Change in volume per atom and distance to the site's neighbours for point defects in crystals that contain arsenic

The following 20 point defects in crystals that contain arsenic are listed with their change in volume per atom and distance to the site's neighbours, as calculated in VASP with PBEsol.

```
crystal      crystal structure                      defect  change in volume (%)  mean distance to neighbours (Å)
FeOsSb3As                   Pm                     16.7% P                 -4.77                             2.63
Nb2AsC                P6_3/mmc   P-doped, cell of 32 atoms                 -0.64                             2.60
AlAs                  wurtzite  Zn-doped, cell of 36 atoms                 -0.21                             2.44
Al3Ga3As4P2               P3m1                    16.7% Si                 -0.19                             2.36
CuAsS                     Pnma  Ge-doped, cell of 24 atoms                 -0.16                             2.41
In6As3P2N                 P3m1                    11.1% Ge                 -0.14                             2.58
Ga2SbAs                  P-4m2                    12.5% Sn                 -0.07                             2.58
TaAs2                     C2/m                    8.33% Nb                  0.01                             2.84
Ta2AsP                    Imm2                      10% Nb                  0.04                             2.56
Al5As2P3                   R3m  Ge-doped, cell of 40 atoms                  0.19                             2.46
GaInSbAs                  Pmm2  Al-doped, cell of 32 atoms                  0.22                             2.59
AlInAsP                    R3m  Ge-doped, cell of 32 atoms                  0.68                             2.53
AlGaSbAs                   R3m  Te-doped, cell of 28 atoms                  0.74                             2.70
AlGa2AsP2                 P3m1  Mg-doped, cell of 24 atoms                  0.99                             2.52
GaAs               zinc blende  Ge-doped, cell of 32 atoms                  1.18                             2.50
WMoAs2P2                    Cm                    8.33% Te                  1.33                             2.63
AlGa5As6                    Pm  Hg-doped, cell of 24 atoms                  1.60                             2.58
Al4GaAs5                    Cm                    12.5% Cd                  1.66                             2.61
CdAs2                   I4_122                    6.25% Bi                  1.86                             2.83
Ga3As2P                   P3m1  Sn-doped, cell of 24 atoms                  3.01                             2.57
```

In this table, change in volume per atom does not follow distance to the site's neighbours in any clear way. Change in volume per atom ranges from -4.77 % for FeOsSb3As with 16.7% P to 3.01 % for Sn-doped Ga3As2P. The 4 crystals that contain antimony have a mean change in volume per atom of -0.97 %, the others one of 0.70 %.